### Crystals of space group C2/m: band gaps

The table below lists the band gaps of 11 crystals of space group C2/m, calculated at the PBE level with ABINIT 10.8.3. The geometries used here are those obtained from an earlier relaxation with PBEsol. Mean atomic mass is included for reference. It is set by the formula and is not a calculated quantity.

```
crystal      mean atomic mass (u)  band gap (eV)
YSc2InN4                     43.7          0.935
Ba3V4Pb3S16                  67.3          0.932
Sc2Si2O7                     23.5          4.467
MgCd2                        83.0          0.000
HfTiO4                       48.4          2.807
TaAl                        104.0          0.000
HfSn3O8                      55.2          1.990
GeSn3O8                      46.4          0.964
Sc3Ga2N5                     34.4          1.155
Li2CO3                       12.3          4.506
Ti2SiGe                      49.1          0.000
```

Crystals whose band gap is larger mostly show a lower mean atomic mass. This does not hold for every pair. HfSn3O8 has the larger band gap (1.990 eV against 0.935 eV for YSc2InN4), yet its mean atomic mass is higher: 55.2 u against 43.7 u.